### Calculated minimum direct gaps for crystals of space group P2_1/c

This table holds the minimum direct gaps of 20 crystals of space group P2_1/c. The numbers come from HSE06 calculations run in VASP. The crystal structures were relaxed beforehand with another method, r2SCAN. No calculation is needed for the mean atomic mass. The formula gives it.

| crystal | minimum direct gap (eV) | mean atomic mass (u) |
|---|---|---|
| LiBO2 | 7.6 | 12 |
| TiO2 | 3.8 | 27 |
| Na3YF6 | 8.9 | 27 |
| MgSc2GeO6 | 6.4 | 28 |
| Na3InF6 | 7.5 | 30 |
| TiGeO4 | 3.1 | 31 |
| Na3LuF6 | 8.6 | 36 |
| LuScAl2O6 | 4.8 | 37 |
| BaZrAl2O6 | 5.7 | 38 |
| ZrGeO4 | 4.3 | 38 |
| CuP2 | 1.6 | 42 |
| ZnP2 | 1.5 | 42 |
| ZrSnO4 | 4.4 | 46 |
| Sb2O5 | 1.9 | 46 |
| FeAsSe | 1.3 | 70 |
| RhAs2 | 0.8 | 84 |
| IrP2 | 2.2 | 85 |
| HgP2 | 0.9 | 88 |
| Bi2O3 | 3.6 | 93 |
| AuO | 1.3 | 106 |

As a rule, a larger minimum direct gap comes with a lower mean atomic mass. There may be exceptions. Compare Bi2O3 (minimum direct gap 3.6 eV, mean atomic mass 93 u) with ZnP2 (minimum direct gap 1.5 eV, mean atomic mass 42 u). Bi2O3 has the larger minimum direct gap, yet the higher mean atomic mass. Split the table into two groups. The 3 crystals that contain sodium have a mean minimum direct gap of 8.3 eV. The rest have a mean of 3.2 eV. The minimum direct gap spans from 0.8 eV for RhAs2 to 8.9 eV for Na3YF6.